This table collects LDA results for the densities of states near the Fermi level of 12 crystals of two elements. I performed the calculations with PySCF. The structures used here had been relaxed beforehand with r2SCAN, a different method. Unlike the other columns, the mean atomic mass requires no calculation and is derived from the formula alone.

```
crystal             DOS within 0.2 eV of the Fermi level (states/eV per atom)  mean atomic mass (u)
SiC (NiAs type)                                                          0.11                    20
MnB2 (P6/mmm)                                                            0.53                    26
Ti4O (Pm-3m)                                                             0.85                    41
AlSb (I-4m2)                                                             0.39                    74
Cu3Ag (Cu3Au type)                                                       0.30                    75
Zr4O (Pm-3m)                                                             0.79                    76
Ge2Sn3 (Cm)                                                              0.43                   100
WMo2 (CdI2 type)                                                         0.55                   125
AuSn4 (Ccce)                                                             0.44                   134
Hf4O (Pm-3m)                                                             0.73                   146
Ta5Ag3 (C2/m)                                                            0.82                   154
SnPb3 (P-4m2)                                                            0.23                   185
```

In these data, knowing the density of states near the Fermi level of a crystal says little about its mean atomic mass.